Calculations with rigid-ion Morse in LAMMPS gave density and volume per atom for 18 crystals of space group C2/c that contain oxygen. The table collects the results. The mean atomic mass is not a calculated result. It follows from the formula.

| crystal | density (g/cm³) | mean atomic mass (u) | volume per atom (Å³) |
|---|---|---|---|
| Al2Si2O7 | 3.261 | 20.2 | 10.28 |
| CaSi2O5 | 3.480 | 22.0 | 10.51 |
| ZrSi2O6 | 3.559 | 27.0 | 12.62 |
| MgZnSi2O6 | 3.616 | 24.2 | 11.11 |
| CaCoSi2O6 | 3.695 | 25.1 | 11.29 |
| CaZnSi2O6 | 3.847 | 25.8 | 11.12 |
| ScAlO3 | 4.052 | 24.0 | 9.83 |
| TiGe2O6 | 4.122 | 32.1 | 12.94 |
| Al2Ge2O7 | 4.134 | 28.3 | 11.36 |
| Li2ZrO3 | 4.197 | 25.5 | 10.10 |
| SrNiSi2O6 | 4.221 | 29.8 | 11.74 |
| SrZnSi2O6 | 4.326 | 30.5 | 11.71 |
| ZnGeO3 | 4.640 | 37.2 | 13.31 |
| CaGe2O5 | 4.660 | 33.2 | 11.82 |
| Ge2SnO6 | 4.851 | 40.0 | 13.69 |
| SrCoGe2O6 | 4.917 | 38.8 | 13.10 |
| MgZnO2 | 5.439 | 30.4 | 9.29 |
| Ba2ZnO3 | 6.154 | 64.7 | 17.45 |

The volume per atom ranges from 9.29 Å³ for MgZnO2 to 17.45 Å³ for Ba2ZnO3. Crystals with a larger volume per atom mostly have a higher mean atomic mass as well. The rule has exceptions. The tendency fails for CaCoSi2O6 and MgZnO2. The volume per atom is 11.29 Å³ for CaCoSi2O6 and 9.29 Å³ for MgZnO2. The mean atomic mass is 25.1 u for CaCoSi2O6 and 30.4 u for MgZnO2, so that of CaCoSi2O6 is lower. The series MgZnSi2O6 11.11 Å³, CaZnSi2O6 11.12 Å³, SrZnSi2O6 11.71 Å³ differs in one element only, taken from one group. Each step down raises the volume per atom.